Listed: 13 crystals that contain hafnium, with their mean nearest-neighbour distances from PBEsol calculations in GPAW. The mean atomic mass is not a calculated result. It follows from the formula.

```
crystal	structure	mean atomic mass (u)	mean nearest-neighbour distance (Å)
Zr3HfSi8	Amm2	56.40	2.56
Zr3HfN4	P-6m2	63.52	2.27
HfSi5Ge3C3	P3m1	47.74	2.18
Hf2VRh	I4_1/amd	127.71	2.75
Sr2HfNbO6	P4/mmm	54.26	2.19
Hf2NbWGe8	Pmmm	101.23	2.76
Hf3CN2	C2/m	95.92	2.26
Hf2In3Au3	Amm2	161.54	2.90
HfBe2Co	Heusler	63.86	2.46
HfIn2N3	Immm	75.03	2.27
HfSeS	R3m	96.51	2.57
Zr3HfRe8	P3m1	161.82	2.73
HfV3O8	Pmmm	38.28	1.94
```

Hf2In3Au3 has the largest mean nearest-neighbour distance in the table, 2.90 Å, and HfV3O8 the smallest, 1.94 Å. In most cases, the crystal with the higher mean atomic mass also has the larger mean nearest-neighbour distance. Hf3CN2 and Zr3HfSi8 go against this. Hf3CN2 has the higher mean atomic mass (95.92 u against 56.40 u), yet its mean nearest-neighbour distance is smaller: 2.26 Å against 2.56 Å.